# Calculated band gaps of crystals of space group I-4m2

The table lists the band gaps of 8 crystals of space group I-4m2, as calculated with LDA in Elk 10.4.9. The crystal structures had been relaxed beforehand with PBEsol. No calculation is involved in the mean atomic mass, which is fixed by the formula.

```
crystal	mean atomic mass (u)	band gap (eV)
SiGe	50.36	0.00
ZrHfSe4	97.60	0.00
TiNbAl2	48.68	0.00
ZrHfS4	66.33	0.16
In2BP3	55.56	0.17
Al2GaSb3	81.49	0.59
GaIn2P3	65.38	0.63
Al2GaP3	36.10	1.46
```

No consistent tendency links the band gap to the mean atomic mass among the listed crystals. Among the listed crystals, 3 contain gallium. Their mean band gap is 0.89 eV, compared with 0.07 eV for the rest.